# Calculated band gap and effective electron mass, crystals of space group P2 that contain oxygen

The table below lists the band gap and effective electron mass of 8 crystals of space group P2 that contain oxygen, all calculated with PBE in VASP 6.6.1. Structures used here came from an earlier relaxation with PBEsol.

| crystal | band gap (eV) | electron mass (mₑ) |
|---|---|---|
| SiGeO4 | 4.1 | 0.5 |
| SiCO4 | 6.5 | 0.6 |
| HfSiO4 | 4.7 | 0.6 |
| ZrSiGeO6 | 4.6 | 0.8 |
| HfSiSnO6 | 3.5 | 0.8 |
| MgHfTa2O8 | 4.0 | 1.3 |
| ZnCdMo2O8 | 2.3 | 1.5 |
| MgTa2SiO8 | 3.4 | 1.7 |

A larger effective electron mass tended to go with a smaller band gap in this table. SiCO4 and SiGeO4 were one exception. Although SiCO4 had the larger effective electron mass (0.6 mₑ, against 0.5 mₑ for SiGeO4), its band gap of 6.5 eV was larger than the 4.1 eV of SiGeO4. The effective electron mass was largest for MgTa2SiO8 (1.7 mₑ) and smallest for SiGeO4 (0.5 mₑ).